Table 1 lists the band gap, volume per atom and density of 10 crystals of space group P-6m2. I calculated all values with LDA in VASP.

```
crystal    band gap (eV)  volume per atom (Å³)  density (g/cm³)
Sr2IBr3             2.92                 45.40             3.30
NaZnCO3F            2.09                 10.73             3.70
SiGe3               0.18                 21.78             4.69
MoTeSe              0.57                 21.64             7.74
WMoSe4              0.76                 19.55             8.43
Cu3Sn               0.00                 14.59             8.80
TaPbS2              0.00                 20.86             9.00
Al3Cu3Ir2           0.00                 14.06             9.69
ReWSe4              0.00                 19.24             9.87
Au2HgSn             0.00                 21.70            13.64
```

Crystals with a larger band gap tend to have a lower density, although the trend is not strict. An exception is WMoSe4: its band gap of 0.76 eV is larger than that of SiGe3 (0.18 eV), but its density is higher, 8.43 g/cm³ compared with 4.69 g/cm³.

As is common for LDA, the calculated band gaps are expected to be smaller than measured ones.